Density, volume per atom and formation energy of crystals of space group Pa-3

The following table contains density, volume per atom and formation energy for 9 crystals of space group Pa-3. The values were calculated with VASP at the r2SCAN level.

| crystal | density (g/cm³) | volume per atom (Å³) | formation energy (eV/atom) |
|---|---|---|---|
| SiN2 | 4.25 | 7.3 | -0.68 |
| CoS2 | 4.85 | 14.0 | -0.49 |
| SnTe2O6 | 5.07 | 17.1 | -1.37 |
| PdS2 | 5.45 | 17.3 | -0.29 |
| NbAs2 | 6.28 | 21.4 | 0.08 |
| CoSe2 | 7.38 | 16.3 | -0.27 |
| RhTe2 | 8.66 | 22.9 | -0.44 |
| WAs2 | 9.36 | 19.7 | 0.57 |
| ReTe2 | 10.54 | 23.2 | 0.20 |

The largest volume per atom in the table is found for ReTe2 (23.2 Å³), the smallest for SiN2 (7.3 Å³). The density is mostly higher where the volume per atom is larger.

This tendency is not followed by PdS2 and CoSe2. Although PdS2 has the larger volume per atom (17.3 Å³ against 16.3 Å³), its density is lower (5.45 g/cm³ against 7.38 g/cm³). The mean atomic mass, in u, divided by the volume per atom, in Å³, gives the density once the quotient is multiplied by 1.6605. The result is then in g/cm³. Averaged over the 3 crystals that contain tellurium, the volume per atom is 21.1 Å³. For the other crystals the average is 16.0 Å³.